For 9 crystals of four elements, the effective hole mass, effective electron mass and minimum direct gap were calculated with PBE using GPAW 26.7.0, and the results are collected in the table below. The mean atomic mass is not a result of the calculations. It follows directly from the chemical formula.

```
crystal      structure  hole mass (mₑ)  electron mass (mₑ)  mean atomic mass (u)  minimum direct gap (eV)
Zn2CdTeSe2        P3m1           0.170                0.07                 88.12                    0.495
ZnCdTeSe            Pm           0.185                0.07                 96.09                    0.570
ZnCdPb6Se8        P2/m           0.200                0.13                128.30                    0.443
Zn4Te2SeS         P3m1           0.217                0.10                 78.47                    0.379
LiInTeSe    I2_12_12_1           0.391                0.21                 82.08                    1.438
SrTiCu2Se4        Ama2           0.689                1.16                 72.31                    1.014
ZnGaS2Cl          P2/m           0.851                0.19                 46.93                    1.002
CsRbMg2I6        P-6m2           1.054                0.59                102.84                    3.199
SiSbAsO7          P6_3           3.046                0.50                 33.68                    2.153
```

At the top of the range for minimum direct gap is CsRbMg2I6, with 3.199 eV. At the bottom is Zn4Te2SeS, with 0.379 eV. On the whole, the effective hole mass is larger where the minimum direct gap is larger.

Compare Zn2CdTeSe2 with Zn4Te2SeS: Zn2CdTeSe2 has the larger minimum direct gap (0.495 eV against 0.379 eV) but the smaller effective hole mass (0.170 mₑ against 0.217 mₑ). The 6 crystals that contain selenium have a mean minimum direct gap of 0.723 eV, compared with 2.118 eV for the others. Whether all of these crystals can be made is not something this type of calculation can answer, and some exist only on paper.